### Calculated density of states near the Fermi level and work function of films that contain silicon

For 9 films that contain silicon, the table lists the density of states near the Fermi level and work function as computed with LDA. I ran all calculations in VASP 6.6.1. For the crystal structures, I relied on a prior relaxation performed with PBEsol.

```
crystal       crystal structure    film  DOS within 0.2 eV of the Fermi level (states/eV per atom)  work function (eV)
CaMnSi(100)              P4/nmm   3.9 Å                                                       0.94               3.029
NbSi2(0001)              P6_222  10.9 Å                                                       0.78               4.318
TiSiGe(001)                C2/c  10.8 Å                                                       0.65               4.162
CoSi2(110)             fluorite   7.5 Å                                                       0.64               5.196
ZrPtSi2(100)             Pmn2_1   4.1 Å                                                       0.46               4.679
CoNiSi4(100)               Pmmn   7.5 Å                                                       0.41               5.232
NiSi(001)                 P2_13   6.7 Å                                                       0.37               4.844
Pd2SiGe(100)             Pmn2_1   7.0 Å                                                       0.36               4.835
NiPdSi2(010)             Pmn2_1  10.7 Å                                                       0.34               4.946
```

As a rule, though not without exceptions, the crystals with a higher density of states near the Fermi level are those whose work function is smaller. An exception is found for CoSi2(110) and Pd2SiGe(100): the density of states near the Fermi level of CoSi2(110) is higher (0.64 states/eV per atom against 0.36 states/eV per atom), yet its work function is larger (5.196 eV against 4.835 eV). I find a mean density of states near the Fermi level of 0.37 states/eV per atom for the 3 crystals that contain nickel, and of 0.64 states/eV per atom for all others. A nearly identical density of states near the Fermi level (0.65 states/eV per atom for TiSiGe(001), 0.64 states/eV per atom for CoSi2(110)) does not imply a similar work function: the values are 4.162 eV and 5.196 eV. Of all entries, CaMnSi(100) has the highest density of states near the Fermi level (0.94 states/eV per atom) and NiPdSi2(010) the lowest (0.34 states/eV per atom).